The table below lists the change in volume per atom and distance to the site's neighbours of 12 point defects in crystals that contain germanium, all calculated with MACE-MPA-0 in MACE 0.3.16.

```
crystal,crystal structure,defect,change in volume (%),mean distance to neighbours (Å)
Ge,P6_3/mmc,"Sb-doped, cell of 36 atoms",1.2,2.646
Ni4Si3Ge,Pm,"As-doped, cell of 32 atoms",1.1,2.515
Hf4Co7Ge6,Im-3m,14.3% Ni,0.8,2.520
TiGeN2O,Cm,8.33% C,0.8,1.984
Ge4SnTe5,Cm,10% Bi,0.6,3.109
Si2GeSn,P-4m2,"Bi-doped, +0.75% biaxial strain in the (001) plane, cell of 32 atoms",0.3,2.693
SiGe2C,P-4m2,"P-doped, cell of 32 atoms",0.1,2.342
Ge5Sn,Imm2,"20% As, +1.6% biaxial strain in the (100) plane",-0.1,2.610
CaLi4CdGe2,R-3m,"In-doped, cell of 32 atoms",-1.2,3.029
Si2Ge3Sn5,R3m,"Al-doped, cell of 30 atoms",-1.3,2.656
SiGeSn2,P3m1,"Ga-doped, cell of 32 atoms",-1.3,2.589
Si2GeC,Pmm2,"Co-doped, cell of 32 atoms",-4.4,2.316
```

Of the crystals in the table, Ge4SnTe5 with 10% Bi has the largest distance to the site's neighbours, at 3.109 Å, and TiGeN2O with 8.33% C has the smallest, at 1.984 Å. If you compare the distance to the site's neighbours with the change in volume per atom, you will not find any clear pattern here. Two crystals can share nearly the same distance to the site's neighbours and still differ in change in volume per atom: Sb-doped Ge has 2.646 Å and 1.2 %, while Al-doped Si2Ge3Sn5 has 2.656 Å and -1.3 %.